With PBEsol in VASP, the mean nearest-neighbour distance and surface energy were calculated for 12 films with (001) faces that contain ruthenium. The results are listed in the table.

| crystal | crystal structure | film | mean nearest-neighbour distance (Å) | surface energy (J/m²) |
|---|---|---|---|---|
| RuTe2(001) | Pa-3 | 6.4 Å | 2.56 | 1.0 |
| RuSe2(001) | Pa-3 | 12.0 Å | 2.41 | 1.2 |
| TiRuO4(001) | P2_1/c | 7.3 Å | 1.88 | 1.4 |
| In3Ru(001) | P4_2/mnm | 10.8 Å | 2.66 | 1.5 |
| Mg3Ru2(001) | P4_132 | 6.9 Å | 2.60 | 1.6 |
| CoRuSi2(001) | P2_1 | 9.1 Å | 2.33 | 2.1 |
| Ni2Cu2Ru(001) | C2/m | 12.2 Å | 2.46 | 2.1 |
| Pt4Ru(001) | Immm | 6.9 Å | 2.64 | 2.1 |
| RuSi(001) | P2_13 | 4.7 Å | 2.38 | 2.3 |
| TiRu2(001) | I4_1/amd | 17.6 Å | 2.62 | 2.7 |
| CoRu3(001) | C2/m | 9.1 Å | 2.53 | 3.3 |
| Ni2CuRu2(001) | C2/m | 5.4 Å | 2.48 | 3.7 |

For these crystals, the mean nearest-neighbour distance cannot be told from the surface energy. No clear relation is found. At the top of the range in surface energy stands Ni2CuRu2(001), with 3.7 J/m². At the bottom stands RuTe2(001), with 1.0 J/m².